This table holds calculated electronic permittivity and formation energy for 9 crystals of space group Pmn2_1. The calculations were done in the unnamed code at the r2SCAN level.

```json
[
  {"crystal": "Li2ZnSiS4", "electronic relative permittivity": 4.3, "formation energy (eV/atom)": -1.186},
  {"crystal": "Bi2IBrO2", "electronic relative permittivity": 6.3, "formation energy (eV/atom)": -1.116},
  {"crystal": "LiAgCl2", "electronic relative permittivity": 3.0, "formation energy (eV/atom)": -1.333},
  {"crystal": "ZnAu2SiS4", "electronic relative permittivity": 6.8, "formation energy (eV/atom)": -0.449},
  {"crystal": "Cu3PS4", "electronic relative permittivity": 8.7, "formation energy (eV/atom)": -0.391},
  {"crystal": "Zn2SeS", "electronic relative permittivity": 5.8, "formation energy (eV/atom)": -0.909},
  {"crystal": "Ca2Cl3F", "electronic relative permittivity": 2.9, "formation energy (eV/atom)": -3.051},
  {"crystal": "ZnCu2SiS4", "electronic relative permittivity": 6.7, "formation energy (eV/atom)": -0.697},
  {"crystal": "ZnAg2SiS4", "electronic relative permittivity": 5.8, "formation energy (eV/atom)": -0.620}
]
```

As a rule, the electronic permittivity is higher where the formation energy is higher, though the rule is not strict. The tendency does not hold for ZnAg2SiS4 and Bi2IBrO2. With -0.620 eV/atom against -1.116 eV/atom, ZnAg2SiS4 has the higher formation energy, but with 5.8 against 6.3, its electronic permittivity is lower. Of the crystals in the table, Cu3PS4 has the highest electronic permittivity (8.7) and Ca2Cl3F the lowest (2.9).